Calculated maximum zone-centre phonon frequency without LO shift and minimum optical phonon frequency of crystals of four elements

Using UPET, the maximum zone-centre phonon frequency without LO shift and minimum optical phonon frequency of 18 crystals of four elements were calculated with PET-OMAD-S. The results are set out in the table below. The mean atomic mass comes straight from the formula. It is not an output of the calculations.

```
crystal       structure  max. phonon at Γ, no LO shift (cm⁻¹)  min. optical phonon at Γ (cm⁻¹)  mean atomic mass (u)
ZrHf3CN3            R3m                                631.48                             91.8                    85
AlGa2In2N5        I-4m2                                696.73                             84.2                    47
La3Ta2N3O4        I-4m2                                778.52                            -41.0                    74
GeSnSb4Te8           Cm                                157.98                            -53.4                   121
Zr2TiTaSi4         Pmm2                                381.84                            -68.6                    65
Nb2PNO             P2/m                                721.59                            -60.2                    49
Al4SbPS3          P-6m2                                415.79                             24.9                    40
Mg2CdWTe6          I4/m                                184.54                           -107.6                   111
Al2B3AsN4            Cm                               1004.53                            127.0                    22
HgSnTeS             R3m                                214.83                             10.9                   120
Ga7SbAs5P           R3m                                349.53                             31.4                    73
Cs2Ag2Br3Cl3       Fmm2                                289.58                             22.7                    83
HfMoCO             P3m1                                707.50                            133.3                    76
Zr2TaWSi4          Pmmm                                370.74                            -99.4                    82
SrCaW2Se6        P4/mmm                                334.11                            -95.0                    97
Zr2HfMoSi4         Pmmm                                370.40                           -116.3                    71
GaSb2AsP2         I-4m2                                332.29                            -28.9                    75
Ti3Nb3Al2C4        P3m1                                655.33                             69.0                    44
```

The mean atomic mass and the maximum zone-centre phonon frequency without LO shift tend to move in opposite directions in this table. A crystal with a higher mean atomic mass will most often have a lower maximum zone-centre phonon frequency without LO shift. A few may break the pattern. The trend does not hold for every pair. Compare La3Ta2N3O4 with Al4SbPS3. The mean atomic mass of La3Ta2N3O4 is 74 u, that of Al4SbPS3 is 40 u. But the maximum zone-centre phonon frequency without LO shift of La3Ta2N3O4 is higher, at 778.52 cm⁻¹ against 415.79 cm⁻¹.

In this table, 5 crystals contain nitrogen. Their mean maximum zone-centre phonon frequency without LO shift is 766.57 cm⁻¹. The remaining crystals average 366.50 cm⁻¹. Compare La3Ta2N3O4 and Ga7SbAs5P. Their mean atomic mass is nearly the same: 74 u and 73 u. Their maximum zone-centre phonon frequency without LO shift is clearly not: 778.52 cm⁻¹ and 349.53 cm⁻¹. In this table, a negative phonon frequency stands for an imaginary one. An imaginary frequency means the structure is not stable in this form.